Set out below are the maximum gap near the Fermi level and change in volume per atom of 7 germanium-doped crystals that contain phosphorus. Every value was calculated with VASP, using r2SCAN.

| crystal | crystal structure | defect | max. gap near the Fermi level (eV) | change in volume (%) |
|---|---|---|---|---|
| BPO4 | I-4 | Ge-doped, cell of 30 atoms | 3.83 | 9.562 |
| Al2Ga2P3N | C2 | Ge-doped, cell of 32 atoms | 0.32 | 4.812 |
| CdP2 | Pna2_1 | Ge-doped, cell of 24 atoms | 1.19 | 1.312 |
| AlGa2SbP2 | P3m1 | Ge-doped, cell of 24 atoms | 0.46 | 0.733 |
| ZnSiAsP | Cc | Ge-doped, cell of 32 atoms | 1.44 | 0.641 |
| Al3AsPN | Imm2 | Ge-doped, cell of 30 atoms | 0.43 | 0.223 |
| Al5Sb2As2P | Cm | Ge-doped, cell of 30 atoms | 0.81 | -1.606 |

Within this table, the change in volume per atom and the maximum gap near the Fermi level show no clear relation to one another. At 9.562 %, the change in volume per atom of Ge-doped BPO4 is the largest in the table, whereas that of Ge-doped Al5Sb2As2P, at -1.606 %, is the smallest.